We calculate the volume per atom and isotopically pure lattice thermal conductivity at 300 K of 10 crystals that contain hafnium with PET-MAD-S 1.6+D3(BJ), running UPET, and collect the results in this table. Do not count the mean atomic mass among the results. You can work it out from the formula.

```json
[
  {"crystal": "HfO2", "structure": "rutile", "volume per atom (Å³)": 12.5, "lattice thermal conductivity at 300 K, single isotopes (W/(m K))": 25, "mean atomic mass (u)": 70.2},
  {"crystal": "HfSiO4", "structure": "I4_1/amd", "volume per atom (Å³)": 10.7, "lattice thermal conductivity at 300 K, single isotopes (W/(m K))": 21, "mean atomic mass (u)": 45.1},
  {"crystal": "HfPdSn", "structure": "half-Heusler", "volume per atom (Å³)": 20.7, "lattice thermal conductivity at 300 K, single isotopes (W/(m K))": 20, "mean atomic mass (u)": 134.5},
  {"crystal": "ZrHfSi2O8", "structure": "I-4m2", "volume per atom (Å³)": 10.8, "lattice thermal conductivity at 300 K, single isotopes (W/(m K))": 18, "mean atomic mass (u)": 37.8},
  {"crystal": "HfSiSn2O8", "structure": "Cmmm", "volume per atom (Å³)": 10.9, "lattice thermal conductivity at 300 K, single isotopes (W/(m K))": 15, "mean atomic mass (u)": 47.7},
  {"crystal": "HfS2", "structure": "R-3m", "volume per atom (Å³)": 22.8, "lattice thermal conductivity at 300 K, single isotopes (W/(m K))": 13, "mean atomic mass (u)": 80.9},
  {"crystal": "HfS2", "structure": "CdI2 type", "volume per atom (Å³)": 22.4, "lattice thermal conductivity at 300 K, single isotopes (W/(m K))": 12, "mean atomic mass (u)": 80.9},
  {"crystal": "Ba2HfTiO6", "structure": "Fm-3m", "volume per atom (Å³)": 13.5, "lattice thermal conductivity at 300 K, single isotopes (W/(m K))": 8, "mean atomic mass (u)": 59.7},
  {"crystal": "HfSe2", "structure": "CdI2 type", "volume per atom (Å³)": 25.1, "lattice thermal conductivity at 300 K, single isotopes (W/(m K))": 6, "mean atomic mass (u)": 112.1},
  {"crystal": "HfS2", "structure": "Fd-3m", "volume per atom (Å³)": 22.6, "lattice thermal conductivity at 300 K, single isotopes (W/(m K))": 6, "mean atomic mass (u)": 80.9}
]
```

Look at the 5 crystals that contain oxygen. On average their isotopically pure lattice thermal conductivity at 300 K is 17 W/(m K). For all the others it is 11 W/(m K). A rough rule holds in this set. A higher isotopically pure lattice thermal conductivity at 300 K tends to come with a smaller volume per atom. Treat it as a tendency only. The trend does not hold for every pair. Compare HfO2 with ZrHfSi2O8. The isotopically pure lattice thermal conductivity at 300 K of HfO2 is 25 W/(m K), that of ZrHfSi2O8 is 18 W/(m K). But the volume per atom of HfO2 is larger, at 12.5 Å³ against 10.8 Å³. A further case is HfPdSn versus HfSiSn2O8. HfPdSn has the higher isotopically pure lattice thermal conductivity at 300 K, 20 W/(m K) compared with 15 W/(m K). Even so, its volume per atom is larger. It comes to 20.7 Å³, while HfSiSn2O8 has 10.9 Å³.